For 9 point defects in crystals that contain tungsten, the table gives outward shift of the neighbours and maximum shift of a host atom as calculated with PBE+D3(BJ) in VASP 6.6.1.

| crystal | crystal structure | defect | mean outward shift of neighbours (Å) | max. shift of a host atom (Å) |
|---|---|---|---|---|
| WMoSeS3 | P3m1 | Se-on-Mo antisite (next to 6 S), cell of 36 atoms | 0.13 | 0.17 |
| WMoSe4 | Pmma | Se-on-Mo antisite, cell of 24 atoms | 0.09 | 0.16 |
| WS2 | P6_3/mmc | S vacancy, cell of 23 atoms | −0.04 | 0.05 |
| W2Se3S | P-3m1 | W vacancy (next to 6 Se), cell of 35 atoms | −0.07 | 0.08 |
| NbWTe2S2 | P-6m2 | S-on-Te antisite, cell of 24 atoms | −0.07 | 0.07 |
| NbWSeS3 | P3m1 | W vacancy, cell of 23 atoms | 0.01 | 0.13 |
| CrWSe2S2 | P3m1 | Cr-on-W antisite, cell of 24 atoms | −0.08 | 0.09 |
| W4Se7S | P3m1 | S-on-W antisite (site 4 of 4), cell of 36 atoms | 0.06 | 0.11 |
| Nb2W2SeS7 | P3m1 | S vacancy (site 4 of 7), cell of 35 atoms | −0.01 | 0.04 |

A larger outward shift of the neighbours tends to go with a larger maximum shift of a host atom. Compare the S vacancy in Nb2W2SeS7 with the Cr-on-W antisite in CrWSe2S2: outward shift of the neighbours −0.01 Å against −0.08 Å, maximum shift of a host atom 0.04 Å against 0.09 Å. The outward shift of the neighbours of the S vacancy in Nb2W2SeS7 is larger, and still its maximum shift of a host atom is smaller.